### Elastic constant C13, volume per atom, transverse speed of sound and elastic constant C12 across crystals of space group P3m1

Here we collect 19 crystals of space group P3m1. For each, the elastic constant C13, volume per atom, transverse speed of sound and elastic constant C12 were calculated with PET-OMat-S, using UPET 0.3.1.

| crystal | C13 (GPa) | volume per atom (Å³) | transverse speed of sound (km/s) | C12 (GPa) |
|---|---|---|---|---|
| NiPtIr2 | 179.3 | 14.06 | 2.2 | 197 |
| NiIrRu2 | 162.8 | 13.37 | 3.0 | 172 |
| NiPt2Rh | 158.8 | 14.30 | 1.8 | 168 |
| WSiN2 | 116.7 | 10.56 | 4.1 | 244 |
| MnCoPt2 | 113.2 | 14.19 | 1.7 | 155 |
| CoNi3SiGe | 104.9 | 11.30 | 2.6 | 212 |
| MoSiN2 | 99.8 | 10.56 | 4.5 | 224 |
| InB2AsP2 | 83.9 | 16.49 | 3.3 | 31 |
| YScInN3 | 80.9 | 13.07 | 3.9 | 99 |
| VMnSbAs | 74.2 | 18.10 | 2.3 | 39 |
| AlB3P2N2 | 60.2 | 10.08 | 5.7 | 115 |
| GaIn2AsN2 | 59.6 | 18.33 | 2.4 | 64 |
| MgSnPbS3 | 45.0 | 23.24 | 2.3 | 36 |
| MnCuSe2 | 44.5 | 22.43 | 1.2 | 55 |
| Zn2Cd4Se3S3 | 34.0 | 25.92 | 2.0 | 40 |
| Cd4TeSeS2 | 31.0 | 29.49 | 1.7 | 36 |
| AlGaBiP | 24.4 | 26.57 | 2.0 | 35 |
| Mg5HgTe4Se2 | 24.3 | 32.51 | 1.7 | 31 |
| Al4Sb3As | 24.1 | 28.51 | 2.7 | 35 |

The transverse speed of sound ranges from 1.2 km/s for MnCuSe2 up to 5.7 km/s for AlB3P2N2. Crystals with a higher transverse speed of sound mostly have a smaller volume per atom, although this is a tendency rather than a strict rule. Not every pair follows this. Although Al4Sb3As has a higher transverse speed of sound than MnCoPt2 (2.7 km/s against 1.7 km/s), its volume per atom is larger (28.51 Å³ against 14.19 Å³). Likewise, MgSnPbS3 and NiPt2Rh do not follow the tendency. With 2.3 km/s, the transverse speed of sound of MgSnPbS3 is higher than the 1.8 km/s of NiPt2Rh, but its volume per atom of 23.24 Å³ is larger than the 14.30 Å³ found for NiPt2Rh. If we separate out the 5 crystals that contain nitrogen, their transverse speed of sound averages 4.1 km/s. For the rest, the average is 2.2 km/s.